We calculated the Young's modulus, Debye temperature and mean nearest-neighbour distance of 17 crystals of space group P1 with PET-OMat-S, running the calculations in UPET. The table gathers the results.

```
crystal	Young's modulus (GPa)	elastic Debye temperature (K)	mean nearest-neighbour distance (Å)
Hf2Sn2TeSe4S3	13.6	112	2.4844
Zn4Hg5Te6S3	44.0	171	2.5921
GeSnTeSe	38.2	175	2.7560
ZnCd6HgSe8	43.3	184	2.6263
In12Bi2SbAs3P6	59.0	221	2.6373
Ag4SiGeS6	42.4	222	2.2879
BeCu2GeTe3Se	68.4	248	2.4065
NbVZnCdO7	70.1	331	1.8497
Li4SiGeS6	43.6	339	2.2371
Si8Ge3Sn	123.1	445	2.3950
Co2NiPdSi4	174.8	449	2.3599
HfMn3Fe3Si4Ge2	246.3	510	2.4343
Mg3ZnGe2Sn2N8	186.9	539	1.9820
Al6GaBP8	132.2	554	2.2549
Al3Co8Si5	271.7	605	2.3139
MgZn3Si2Ge2N8	254.7	670	1.8593
Mg3ZnSi4N8	269.2	834	1.8342
```

The highest Young's modulus belongs to Al3Co8Si5 (271.7 GPa), the lowest to Hf2Sn2TeSe4S3 (13.6 GPa). A crystal with a higher Debye temperature will, more often than not, also have a higher Young's modulus. Ag4SiGeS6 and Zn4Hg5Te6S3 run against this tendency. Ag4SiGeS6 has the higher Debye temperature of the two (222 K and 171 K), while its Young's modulus is lower (42.4 GPa and 44.0 GPa). Splitting the table helps here. Crystals that contain magnesium, 3 in all, average 236.9 GPa in Young's modulus, and the rest average 97.9 GPa. Calculations like these do not tell us whether all of these crystals can actually be made. Some of them exist only on paper.